# Computed effective hole mass and mean nearest-neighbour distance, crystals that contain gallium

Calculated values of effective hole mass and mean nearest-neighbour distance follow for 15 crystals that contain gallium. Method: PBE. Program: VASP 6.6.1.

| crystal | structure | hole mass (mₑ) | mean nearest-neighbour distance (Å) |
|---|---|---|---|
| Sc2GaH9 | P-3m1 | 0.7 | 1.8184 |
| ScGaSnO5 | P2/m | 5.3 | 1.9682 |
| AlGa5In2N8 | P3m1 | 0.5 | 1.9757 |
| ZnGa2O4 | spinel | 1.6 | 2.0083 |
| Sc2GaInO6 | R3 | 1.8 | 2.0432 |
| YGaPbO4 | I4mm | 0.5 | 2.0750 |
| ScAlGa2N4 | R3m | 0.7 | 2.1265 |
| YSc4GaN6 | P2/m | 0.4 | 2.2425 |
| Al3Ga3AsP5 | P1 | 0.3 | 2.3887 |
| Al4GaIn2P7 | Imm2 | 0.4 | 2.4069 |
| Al4GaSbP4 | Cm | 0.4 | 2.4114 |
| AlGaAsP | Pmm2 | 0.2 | 2.4241 |
| GaInP2 | R3m | 0.1 | 2.4336 |
| Al5GaSb5P | Pm | 0.2 | 2.5896 |
| AlGaIn6Se8 | Amm2 | 0.5 | 2.6425 |

On the whole, the effective hole mass is smaller where the mean nearest-neighbour distance is larger. AlGaIn6Se8 goes against this. Its mean nearest-neighbour distance is larger than that of Al3Ga3AsP5 (2.6425 Å against 2.3887 Å), yet its effective hole mass is larger (0.5 mₑ against 0.3 mₑ). Of the crystals listed, AlGaIn6Se8 has the largest mean nearest-neighbour distance (2.6425 Å). The smallest belongs to Sc2GaH9 (1.8184 Å). The mean nearest-neighbour distance hardly differs between ScGaSnO5 and AlGa5In2N8, 1.9682 Å and 1.9757 Å. Their effective hole mass does: 5.3 mₑ and 0.5 mₑ.